# Crystals that contain strontium: maximum zone-centre phonon frequency without LO shift, volume per atom and band gap

Logged here are 10 crystals that contain strontium with their maximum zone-centre phonon frequency without LO shift, volume per atom and band gap, computed at the PBE level using VASP.

| crystal | structure | max. phonon at Γ, no LO shift (cm⁻¹) | volume per atom (Å³) | band gap (eV) |
|---|---|---|---|---|
| SrH2 | Pnma | 1038.0 | 14.9 | 3.1 |
| Sr2ZnWO6 | Fm-3m | 833.1 | 13.0 | 2.9 |
| Sr2HfTiO6 | I4/m | 795.9 | 13.1 | 2.7 |
| SrMgS2 | R-3m | 270.9 | 22.5 | 2.6 |
| SrMgI4 | R-3m | 258.3 | 40.1 | 1.8 |
| SrCu2O2 | I4_1/amd | 579.3 | 15.2 | 1.8 |
| SrAuBi | P6_3/mmc | 117.3 | 30.8 | 0.0 |
| SrGeN2 | P4/nmm | 712.3 | 14.4 | 0.0 |
| SrNi2As2 | I4/mmm | 224.5 | 18.4 | 0.0 |
| SrSnBi2 | I4/mmm | 118.7 | 32.0 | 0.0 |

Taken across the table, the crystals with the higher maximum zone-centre phonon frequency without LO shift mostly show the larger band gap too. SrGeN2 goes against this: its maximum zone-centre phonon frequency without LO shift is higher than that of SrMgI4 (712.3 cm⁻¹ against 258.3 cm⁻¹), yet its band gap is smaller (0.0 eV against 1.8 eV). Splitting the table, the 3 crystals that contain oxygen average 2.5 eV in band gap, and the rest average 1.1 eV. Measured band gaps are usually larger than those obtained with PBE.